Below, distance to the site's neighbours, density of states near the Fermi level and change in volume per atom for 18 aluminium-doped crystals. All of it was calculated in the unnamed code at the PBEsol level.

| crystal | crystal structure | defect | mean distance to neighbours (Å) | DOS within 0.4 eV of the Fermi level (states/eV per atom) | change in volume (%) |
|---|---|---|---|---|---|
| MnPt3 | Cu3Au type | Al-doped, cell of 32 atoms | 2.7148 | 0.719 | −0.173 |
| MoSi2 | I4/mmm | Al-doped, cell of 27 atoms | 2.6333 | 0.205 | 0.607 |
| Si3Ge2SnC2 | P3m1 | Al-doped, cell of 32 atoms | 2.2783 | 0.089 | 0.249 |
| GaFeCo2 | Heusler | Al-doped, cell of 32 atoms | 2.4364 | 0.477 | −0.059 |
| LaMn2Ge2 | I4/mmm | Al-doped, cell of 25 atoms | 2.4447 | 0.716 | 0.642 |
| Fe2Co3Ni3 | P-4m2 | Al-doped, cell of 32 atoms | 2.5000 | 0.868 | 0.661 |
| Rh | fcc | Al-doped, cell of 27 atoms | 2.6583 | 1.322 | −0.004 |
| TaC | rock salt | Al-doped, cell of 32 atoms | 2.1675 | 0.320 | −0.706 |
| Co3Ni2Si10 | C2/m | Al-doped, cell of 45 atoms | 2.3731 | 0.227 | 0.506 |
| Li4Ag2PbBi | R3m | Al-doped, cell of 32 atoms | 2.8565 | 0.178 | 0.744 |
| CoSn2 | I4/mcm | Al-doped, cell of 24 atoms | 3.0739 | 0.549 | −1.486 |
| HfNi2Si2 | I4/mmm | Al-doped, cell of 25 atoms | 2.4016 | 0.438 | 1.316 |
| NbN | NiAs type | Al-doped, cell of 36 atoms | 2.1518 | 0.254 | −0.663 |
| SiGeSn | P3m1 | Al-doped, cell of 24 atoms | 2.4520 | 0.149 | −1.989 |
| WB3 | R-3m | Al-doped, cell of 32 atoms | 1.9792 | 0.113 | 3.482 |
| PdPt3Si3Ge | Pm | Al-doped, cell of 32 atoms | 2.6534 | 0.245 | 0.133 |
| Zr2Fe | I4/mcm | Al-doped, cell of 24 atoms | 2.7973 | 1.119 | 1.887 |
| MnCo7 | R-3m | Al-doped, cell of 32 atoms | 2.4215 | 1.297 | 0.354 |

Al-doped WB3 has the largest change in volume per atom in the table, 3.482 %, while Al-doped SiGeSn has the smallest, −1.989 %. Knowing the change in volume per atom here tells you little about the distance to the site's neighbours.